# Calculated outward shift of the neighbours, defect formation energy and maximum shift of a host atom of point defects in crystals that contain zinc

The table lists outward shift of the neighbours, defect formation energy and maximum shift of a host atom for 19 point defects in crystals that contain zinc, calculated with MACE-MPA-0 in MACE.

| crystal | crystal structure | defect | mean outward shift of neighbours (Å) | defect formation energy (eV) | max. shift of a host atom (Å) |
|---|---|---|---|---|---|
| ZnS | P6_3mc | S vacancy (site 3 of 4), cell of 47 atoms | −0.3 | 2.08 | 0.582 |
| MgZn4CdO6 | P3m1 | Zn vacancy (site 3 of 4), cell of 35 atoms | 0.3 | 4.29 | 0.437 |
| Mg2Zn5O7 | R3m | O vacancy (site 3 of 7), cell of 41 atoms | −0.2 | 4.27 | 0.339 |
| MgZnO2 | Cm | O vacancy (site 8 of 8), cell of 31 atoms | −0.2 | 4.78 | 0.325 |
| ZnCdO2 | P-4m2 | Cd vacancy, −2.4% biaxial strain in the (001) plane, cell of 31 atoms | 0.1 | 3.46 | 0.318 |
| MgZn3HgS5 | R3m | Zn vacancy (site 1 of 3), cell of 29 atoms | 0.0 | 3.63 | 0.304 |
| ZnGeN2 | R-3m | Ge vacancy, cell of 27 atoms | 0.3 | 2.48 | 0.294 |
| LaZnPd2 | P6_3/mmc | La vacancy, cell of 31 atoms | 0.0 | 3.48 | 0.271 |
| Zn3CdO4 | P3m1 | Cd vacancy, cell of 31 atoms | 0.0 | 3.68 | 0.236 |
| ZnAl2O4 | spinel | Al vacancy, cell of 27 atoms | 0.2 | 11.52 | 0.213 |
| MgZn2O3 | P3m1 | O vacancy (site 3 of 6), cell of 35 atoms | −0.2 | 4.78 | 0.211 |
| Zn3Hg3Te2Se3S | P31m | Hg-on-Zn antisite, cell of 36 atoms | 0.2 | 0.90 | 0.194 |
| ZnAl2Ga2Pt | R3m | Pt-on-Ga antisite (4-fold site), cell of 24 atoms | 0.1 | −0.62 | 0.170 |
| Mg2ZnCdS4 | R3m | Mg vacancy (site 2 of 2), cell of 31 atoms | 0.0 | 4.91 | 0.129 |
| MgZnSe2 | R-3m | Mg vacancy, cell of 27 atoms | 0.1 | 3.02 | 0.128 |
| Mg3ZnO4 | R-3m | Mg vacancy (site 2 of 2), cell of 31 atoms | 0.1 | 6.42 | 0.114 |
| Zr3ZnCu2 | Fd-3m | Zn-on-Zr antisite, cell of 24 atoms | 0.0 | −0.02 | 0.086 |
| MgZn3S4 | P3m1 | Mg vacancy, cell of 31 atoms | 0.0 | 5.01 | 0.074 |
| Mg5ZnO6 | Cm | O vacancy (site 5 of 6), cell of 35 atoms | 0.0 | 6.86 | 0.042 |

The highest defect formation energy in the table belongs to the Al vacancy in ZnAl2O4 (11.52 eV), the lowest to the Pt-on-Ga antisite in ZnAl2Ga2Pt (−0.62 eV). No clear relation between defect formation energy and maximum shift of a host atom is seen in this table. Averaged over the 9 entries that contain oxygen, the defect formation energy is 5.56 eV, compared with 2.49 eV for the rest. All defects considered are neutral. Their energies are given for atoms exchanged with the pure elements.